The maximum atomic spin moment and volume per atom shown for these 11 crystals of space group I4/m are calculated values, obtained with PBE in VASP.

```json
[
  {"crystal": "Na4IrO4", "max. spin moment of an atom (μB)": 1.63, "volume per atom (Å³)": 13.95},
  {"crystal": "V9CoC6", "max. spin moment of an atom (μB)": 0.00, "volume per atom (Å³)": 9.31},
  {"crystal": "Ti2Cr2FeSb2", "max. spin moment of an atom (μB)": 1.64, "volume per atom (Å³)": 16.98},
  {"crystal": "BaNi8As4", "max. spin moment of an atom (μB)": 0.00, "volume per atom (Å³)": 15.10},
  {"crystal": "Ca2RuSnO6", "max. spin moment of an atom (μB)": 1.44, "volume per atom (Å³)": 12.48},
  {"crystal": "Sr2NiWO6", "max. spin moment of an atom (μB)": 1.59, "volume per atom (Å³)": 12.57},
  {"crystal": "VO2", "max. spin moment of an atom (μB)": 1.04, "volume per atom (Å³)": 12.18},
  {"crystal": "V9FeC6", "max. spin moment of an atom (μB)": 1.23, "volume per atom (Å³)": 9.32},
  {"crystal": "Nb5Ni4As4", "max. spin moment of an atom (μB)": 0.00, "volume per atom (Å³)": 14.80},
  {"crystal": "Hf9Mn8Ni3", "max. spin moment of an atom (μB)": 1.05, "volume per atom (Å³)": 15.42},
  {"crystal": "NaSr4Fe10As10", "max. spin moment of an atom (μB)": 0.90, "volume per atom (Å³)": 18.19}
]
```

There is no obvious trend linking maximum atomic spin moment to volume per atom among these crystals. A mean maximum atomic spin moment of 0.30 μB for the 3 crystals that contain arsenic stands against 1.20 μB for all the others.